For 11 crystals of space group I-42m, the band gaps were calculated with PBEsol using VASP, and the values are given below. Before the values were calculated, the structures were relaxed with PBE. The values of mean atomic mass were obtained from the formula, not from the calculations.

| crystal | band gap (eV) | mean atomic mass (u) |
|---|---|---|
| GeNi2O4 | 0.0 | 36.3 |
| GeFe2O4 | 0.0 | 35.5 |
| SiSn7 | 0.0 | 107.4 |
| In2CdSe4 | 0.7 | 94.0 |
| CaIn2Se4 | 0.9 | 83.7 |
| ZnGa2S4 | 1.7 | 47.6 |
| SrCaTi2O6 | 2.1 | 31.9 |
| LaAl2BiO6 | 2.4 | 49.8 |
| BaSrZr2O6 | 3.4 | 50.3 |
| SrCaHf2O6 | 4.1 | 58.1 |
| Zr3HfO8 | 4.1 | 48.3 |

Although ZnGa2S4 and Zr3HfO8 have almost equal mean atomic masses (47.6 u and 48.3 u), their band gaps are clearly different, at 1.7 eV and 4.1 eV. No clear relation between the mean atomic mass and the band gap is seen in this table. The mean band gap is 3.2 eV for the 3 crystals that contain strontium and 1.2 eV for all others. Calculated with PBEsol, band gaps usually come out smaller than measured ones.